Here are the formation energy and Young's modulus I calculated for 10 crystals of space group Pm-3m, using PET-MAD-S 1.6 as implemented in UPET.

| crystal | formation energy (eV/atom) | Young's modulus (GPa) |
|---|---|---|
| Ca3NF3 | -3.13 | 142 |
| Ca3PF3 | -2.88 | 86 |
| Cs3RbF4 | -2.87 | 31 |
| Ca3AsF3 | -2.82 | 80 |
| Th3YN4 | -1.81 | 211 |
| Hf4CN3 | -1.76 | 384 |
| NaAg3F4 | -1.58 | 20 |
| Y3CuN | -0.75 | 128 |
| YB6 | -0.48 | 239 |
| GeSn3Te4 | -0.19 | 55 |

No crystal in the table has a Young's modulus above that of Hf4CN3, which is 384 GPa, or below that of NaAg3F4, which is 20 GPa. Sorting the table by Young's modulus does not bring the formation energy into any recognisable order. Averaged over the 5 crystals that contain fluorine, the Young's modulus is 72 GPa, compared with 203 GPa for the rest. Take Ca3NF3 142 GPa, Ca3PF3 86 GPa, Ca3AsF3 80 GPa, where one element moves down its group and the rest stay the same. The Young's modulus goes down at every step.